This table collects calculated values of substitution energy, change in volume per atom and distance to the site's neighbours for 10 point defects in crystals that contain silicon. The calculations used PBEsol as implemented in GPAW 26.7.0.

```
crystal   crystal structure                                                                  defect  substitution energy (eV)  change in volume (%)  mean distance to neighbours (Å)
Si3Ge3N8                P-6                                              In-doped, cell of 28 atoms                     2.938                 3.172                             2.03
ZrCuSiAs             P4/nmm                                               P-doped, cell of 32 atoms                    -0.479                -0.715                             2.56
Si3Ge                  Amm2  As-doped, +0.75% biaxial strain in the (11-20) plane, cell of 32 atoms                     0.349                -0.217                             2.44
SiGe                 P6_3mc                                              Bi-doped, cell of 32 atoms                     1.387                 2.062                             2.66
Ta3SiGe5                 C2                                              Zr-doped, cell of 27 atoms                    -0.913                 1.094                             2.80
HfVSi                P4/nmm                                              Al-doped, cell of 24 atoms                     1.798                 0.892                             2.67
Si6Ge5C                P3m1                                              Al-doped, cell of 36 atoms                     0.528                 0.413                             2.42
Si2GeSn               P-4m2                                              Bi-doped, cell of 32 atoms                     1.210                 2.640                             2.71
NiSi2                I4/mmm    Co-doped, −0.75% biaxial strain in the (001) plane, cell of 24 atoms                    -0.738                -0.760                             2.30
Si                  diamond                                              Al-doped, cell of 32 atoms                     0.882                 0.774                             2.43
```

The change in volume per atom broadly follows the substitution energy. Compare As-doped Si3Ge with Zr-doped Ta3SiGe5. The substitution energy is 0.349 eV for As-doped Si3Ge and -0.913 eV for Zr-doped Ta3SiGe5. The change in volume per atom, however, is -0.217 % for As-doped Si3Ge and 1.094 % for Zr-doped Ta3SiGe5, so it is smaller for As-doped Si3Ge.

All defects considered here carry no charge. Their energies are given for exchange of atoms with the pure elements.